The following table covers 8 crystals of space group Pmm2 and gives their densities of states near the Fermi level as calculated with SCAN in VASP. Before these runs, PBE relaxes each crystal structure. The formula alone sets the mean atomic mass, so this column is not a calculated result.

| crystal | mean atomic mass (u) | DOS within 0.2 eV of the Fermi level (states/eV per atom) |
|---|---|---|
| InBSbAs | 81 | 0.454 |
| TaMoCN | 76 | 0.108 |
| GaIn3Sb3N | 99 | 0.179 |
| InAuPdPt | 153 | 0.266 |
| TaWCN | 98 | 0.086 |
| ZrHClO | 36 | 0.499 |
| TaCrCN | 65 | 0.186 |
| TiTaCu2 | 89 | 0.686 |

TiTaCu2 tops the table in density of states near the Fermi level with 0.686 states/eV per atom. TaWCN sits at the bottom with 0.086 states/eV per atom. We see no clear trend linking the density of states near the Fermi level to the mean atomic mass in these data. Down the group, the density of states near the Fermi level drops steadily: TaCrCN 0.186 states/eV per atom, TaMoCN 0.108 states/eV per atom, TaWCN 0.086 states/eV per atom. The mean density of states near the Fermi level is 0.140 states/eV per atom over the 4 crystals that contain nitrogen and 0.476 states/eV per atom over the others.